Each row is one of 6 crystals of space group Pmn2_1 that contain selenium. The columns give lattice parameter c and minimum direct gap. Every value was calculated with r2SCAN, using GPAW 26.7.0.

<table>
<tr><th>crystal</th><th>c (Å)</th><th>minimum direct gap (eV)</th></tr>
<tr><td>Cd2TeSe</td><td>7.31</td><td>0.84</td></tr>
<tr><td>Mg2GaAgSe4</td><td>6.83</td><td>2.06</td></tr>
<tr><td>Zn2SeS</td><td>6.39</td><td>2.19</td></tr>
<tr><td>Cd2SeS</td><td>5.99</td><td>1.16</td></tr>
<tr><td>Ga2SeS</td><td>5.69</td><td>2.17</td></tr>
<tr><td>AlCuSe2</td><td>5.59</td><td>0.30</td></tr>
</table>

The lattice parameter c spans from 5.59 Å for AlCuSe2 to 7.31 Å for Cd2TeSe. No clear trend links the minimum direct gap to the lattice parameter c here.